**Calculated band gap and effective hole mass for crystals that contain oxygen**

Here are the band gap and effective hole mass I got for 11 crystals that contain oxygen. All values were calculated in Quantum ESPRESSO with PBEsol.

| crystal | band gap (eV) | hole mass (mₑ) |
|---|---|---|
| BaPO3 (P2_1/c) | 5.18 | 3.093 |
| ZrSi2GeO8 (C2/m) | 2.98 | 1.489 |
| ScInSiSnO7 (P1) | 2.84 | 2.808 |
| La2SnPbO6 (R-3) | 2.34 | 1.729 |
| ZrSnPb2O6 (I4mm) | 2.31 | 0.654 |
| BaTi2PbO6 (Pm) | 1.93 | 0.603 |
| Li8Te3O (Pm-3m) | 1.42 | 0.603 |
| Zn3AlGaO6 (R3m) | 1.31 | 1.075 |
| NaTiAgO3 (C2/c) | 0.95 | 1.800 |
| TlBO3 (R-3c) | 0.74 | 1.390 |
| BiFeO3 (R3c) | 0.00 | 2.920 |

A close pair in band gap was La2SnPbO6 and ZrSnPb2O6, at 2.34 eV and 2.31 eV. Their effective hole mass was not close at all: 1.729 mₑ and 0.654 mₑ. I could not see any clear link between the band gap and the effective hole mass in these results. For the 3 crystals that contain lead, the effective hole mass averaged 0.995 mₑ, compared with 1.897 mₑ for the remaining ones.

With PBEsol, calculated band gaps tend to come out smaller than the measured values.